### Calculated electron affinity, minimum direct gap and ionisation energy for films with (10-10) faces

We calculated the electron affinity, minimum direct gap and ionisation energy of 11 films with (10-10) faces with PBEsol, using VASP. The table collects the results.

```json
[
  {"crystal": "YF3(10-10)", "crystal structure": "P-3m1", "film": "6.8 Å", "electron affinity (eV)": 1.77, "minimum direct gap (eV)": 7.32, "ionisation energy (eV)": 8.92},
  {"crystal": "Ba3Cl5F(10-10)", "crystal structure": "–", "film": "14 Å, F at the surface", "electron affinity (eV)": 2.05, "minimum direct gap (eV)": 4.79, "ionisation energy (eV)": 6.84},
  {"crystal": "RbZnBr3(10-10)", "crystal structure": "P6_3/mmc", "film": "12.7 Å", "electron affinity (eV)": 2.46, "minimum direct gap (eV)": 3.23, "ionisation energy (eV)": 5.64},
  {"crystal": "ZnBe3Cd2Te3Se3(10-10)", "crystal structure": "P31m", "film": "6.1 Å", "electron affinity (eV)": 3.61, "minimum direct gap (eV)": 2.04, "ionisation energy (eV)": 5.65},
  {"crystal": "ZnTe(10-10)", "crystal structure": "P6_3mc", "film": "3.7 Å", "electron affinity (eV)": 3.50, "minimum direct gap (eV)": 1.94, "ionisation energy (eV)": 5.44},
  {"crystal": "SnC(10-10)", "crystal structure": "P6_3mc", "film": "9.2 Å, H-capped", "electron affinity (eV)": 2.75, "minimum direct gap (eV)": 1.74, "ionisation energy (eV)": 4.49},
  {"crystal": "Cd2SeS(10-10)", "crystal structure": "P6_3mc", "film": "3.7 Å", "electron affinity (eV)": 3.98, "minimum direct gap (eV)": 1.65, "ionisation energy (eV)": 5.63},
  {"crystal": "In6SbAs3P2(10-10)", "crystal structure": "P31m", "film": "6.4 Å", "electron affinity (eV)": 4.28, "minimum direct gap (eV)": 1.26, "ionisation energy (eV)": 5.21},
  {"crystal": "Sc2AlN3(10-10)", "crystal structure": "P-3m1", "film": "10.7 Å", "electron affinity (eV)": 3.02, "minimum direct gap (eV)": 1.03, "ionisation energy (eV)": 3.97},
  {"crystal": "InAs(10-10)", "crystal structure": "wurtzite", "film": "11.1 Å", "electron affinity (eV)": 4.29, "minimum direct gap (eV)": 0.58, "ionisation energy (eV)": 4.87},
  {"crystal": "Cd3Hg3TeSe2S3(10-10)", "crystal structure": "P31m", "film": "19.3 Å", "electron affinity (eV)": 5.02, "minimum direct gap (eV)": 0.40, "ionisation energy (eV)": 5.42}
]
```

The minimum direct gap ranges from 0.40 eV for Cd3Hg3TeSe2S3(10-10) up to 7.32 eV for YF3(10-10). Crystals with a larger minimum direct gap mostly have a smaller electron affinity. Compare ZnBe3Cd2Te3Se3(10-10) and SnC(10-10). The minimum direct gap of ZnBe3Cd2Te3Se3(10-10) is larger, 2.04 eV against 1.74 eV, but its electron affinity is larger: 3.61 eV against 2.75 eV.